### Computed mean nearest-neighbour distance and basal-plane Drude plasma energy of crystals that contain lead

Calculations with PBEsol, performed in VASP, yield the mean nearest-neighbour distance and basal-plane Drude plasma energy of the 9 crystals that contain lead listed below. Mean atomic masses are included for reference. They are fixed by the formula and are not calculated quantities.

| crystal | structure | mean nearest-neighbour distance (Å) | mean atomic mass (u) | basal-plane Drude plasma energy (eV) |
|---|---|---|---|---|
| AlPb | P4/mmm | 3.19 | 117 | 10.57 |
| InPb | R-3m | 3.39 | 161 | 8.42 |
| SrSi2Pb2 | P-3m1 | 2.90 | 112 | 3.94 |
| AgPb | P4/nmm | 2.94 | 158 | 7.41 |
| MgPb | NiAs type | 3.04 | 116 | 6.94 |
| PtPb | NiAs type | 2.79 | 201 | 7.31 |
| LaRhPb3 | I4mm | 2.79 | 173 | 3.13 |
| InCuPb2 | P4/mmm | 3.19 | 148 | 7.83 |
| KPb | P4/mmm | 3.43 | 123 | 7.33 |

- With respect to the basal-plane Drude plasma energy, the extremes are AlPb at 10.57 eV and LaRhPb3 at 3.13 eV.
- The basal-plane Drude plasma energy and the mean nearest-neighbour distance tend to rise together across the table.
- A counterexample is provided by AlPb and KPb. The basal-plane Drude plasma energy is 10.57 eV for AlPb and 7.33 eV for KPb, so that of AlPb is higher. The mean nearest-neighbour distance is 3.19 Å for AlPb and 3.43 Å for KPb, so that of AlPb is smaller.
- The basal-plane Drude plasma energy hardly distinguishes PtPb from KPb (7.31 eV against 7.33 eV). The mean nearest-neighbour distance, however, is 2.79 Å for PtPb and 3.43 Å for KPb.